Computed with PBEsol (VASP 6.6.1): refractive index, birefringence and band gap for 9 crystals that contain silicon.

| crystal | structure | long-wavelength refractive index | birefringence, extraordinary less ordinary index | band gap (eV) |
|---|---|---|---|---|
| Ca2SiGeN4 | I-4 | 2.3 | -0.054 | 3.66 |
| SnSiO4 | F-43m | 1.5 | 0.000 | 2.97 |
| Ge2SiN4 | spinel | 2.5 | 0.000 | 1.65 |
| Si5GeN8 | F-43m | 2.3 | 0.000 | 3.41 |
| TiPtSi | half-Heusler | 4.2 | 0.000 | 0.90 |
| SiO2 | P6_522 | 1.4 | 0.005 | 5.72 |
| SiO2 | P3_121 | 1.6 | 0.009 | 5.70 |
| TiSi3O8 | P-4 | 1.6 | 0.013 | 4.43 |
| Zr2SiGeO8 | I-4m2 | 2.1 | 0.078 | 4.68 |

A higher refractive index usually goes with a smaller band gap. One exception is Zr2SiGeO8. Its refractive index is higher than that of SnSiO4 (2.1 vs 1.5), but its band gap is larger (4.68 eV vs 2.97 eV). The refractive index averages 1.6 over the 5 crystals that contain oxygen and 2.8 over the rest. The refractive index ranges from 1.4 for SiO2 (P6_522) to 4.2 for TiPtSi.